Calculated volume per atom and formation energy of crystals of space group I4mm

Calculated with SevenNet-0 in SevenNet, the volume per atom and formation energy of 9 crystals of space group I4mm are collected in the table below. Mean atomic mass in the table comes from the chemical formula, not from the calculations.

```
crystal	volume per atom (Å³)	mean atomic mass (u)	formation energy (eV/atom)
SrCaTi2O6	12.28	31.94	-3.159
SrTiCuO4	12.02	37.58	-2.054
BaSrTi2O6	12.98	41.67	-3.153
CeZnCuO4	12.44	47.58	-1.870
Ta2V2Si4AsP3	14.58	62.00	-0.519
BaSrIrO4	15.12	68.74	-1.928
BaAl2Pb3Bi2O12	13.86	71.14	-1.607
ZrSnPb2O6	14.63	72.03	-1.957
Al6Co2Pt2RhRu	13.28	72.82	-0.883
```

At the top of the formation energy range sits Ta2V2Si4AsP3 with -0.519 eV/atom. At the bottom is SrCaTi2O6 with -3.159 eV/atom. Where mean atomic mass is higher, formation energy is usually higher too. Compare ZrSnPb2O6 with Ta2V2Si4AsP3. The mean atomic mass of ZrSnPb2O6 is higher (72.03 u against 62.00 u), yet its formation energy (-1.957 eV/atom) is lower than that of Ta2V2Si4AsP3 (-0.519 eV/atom). The 3 crystals that contain titanium have a mean formation energy of -2.789 eV/atom. The others average -1.461 eV/atom. With a mean atomic mass of 72.03 u for ZrSnPb2O6 and 72.82 u for Al6Co2Pt2RhRu, the two are close in mean atomic mass. Their formation energies, -1.957 eV/atom and -0.883 eV/atom, are not.